With SevenNet-0+D3(BJ) in SevenNet, the change in volume per atom and distance to the site's neighbours were calculated for 13 point defects in crystals that contain tantalum. The table collects the results.

```
crystal     crystal structure                      defect  change in volume (%)  mean distance to neighbours (Å)
TaGaO4                   P2/c                     12.5% S                10.196                            2.375
Sc2TaNbO8                Immm                     12.5% N                 2.089                            2.145
K2TaNbO6                  R3m  Hf-doped, cell of 40 atoms                 1.135                            2.082
LiTaO3                    R3c  Zr-doped, cell of 40 atoms                 0.931                            2.101
NaLiTaNbO6                 R3  Ca-doped, cell of 40 atoms                 0.784                            2.397
ScTa2AlO8                Imm2   N-doped, cell of 36 atoms                 0.672                            1.998
Li2TaNbO6                  R3  Hf-doped, cell of 40 atoms                 0.601                            2.074
TaNb2N3                    Cm  Hf-doped, cell of 36 atoms                 0.502                            2.235
TaNbO5                     Pm   F-doped, cell of 28 atoms                 0.501                            2.045
Ta2O5                    Cmmm  Nb-doped, cell of 28 atoms                 0.221                            2.016
Ta2PdBr3N3                 Cm  Te-doped, cell of 27 atoms                 0.135                            2.810
YScTa2O8                   P2  Hf-doped, cell of 48 atoms                -0.109                            2.113
LuTa2InO8                  P2  Hf-doped, cell of 48 atoms                -0.536                            2.106
```

Between distance to the site's neighbours and change in volume per atom there is no evident trend across the listed crystals. With distance to the site's neighbours values of 2.375 Å and 2.397 Å, TaGaO4 with 12.5% S and Ca-doped NaLiTaNbO6 are almost alike in this respect. Their change in volume per atom, however, differs clearly, at 10.196 % and 0.784 %. Of all entries, TaGaO4 with 12.5% S has the largest change in volume per atom (10.196 %) and Hf-doped LuTa2InO8 the smallest (-0.536 %).